Band gaps in crystals that contain sulfur

We calculated the band gaps of 8 crystals that contain sulfur. The method was PBEsol0. The program was the unnamed code. The results are collected in the table below. Keep in mind how the structures were prepared. They were relaxed earlier with PBE. The average atomic mass is given for reference. It follows from the formula of each crystal.

| crystal | band gap (eV) | mean atomic mass (u) |
|---|---|---|
| Na4SiGeS4O2 (Cm) | 4.329 | 29.41 |
| ZnBe3Se3S (R3m) | 4.079 | 45.17 |
| Na4SiGeS6 (Cm) | 4.067 | 32.09 |
| ZnS (P6_3mc) | 3.788 | 48.72 |
| Mg3ZnSe3S (R3m) | 3.733 | 50.91 |
| Mg2ZnSe2S (I-4m2) | 3.613 | 50.67 |
| ZnPb3Se3S (R3m) | 2.146 | 119.49 |
| YAuS2 (P3m1) | 1.444 | 87.50 |

A pattern appears when we sort by mean atomic mass. As the mean atomic mass becomes higher, the band gap mostly becomes smaller. Some crystals may break the pattern. Not every crystal follows this trend. Compare ZnBe3Se3S with Na4SiGeS6. ZnBe3Se3S has the higher mean atomic mass of the two, 45.17 u against 32.09 u. Yet its band gap is larger, 4.079 eV against 4.067 eV.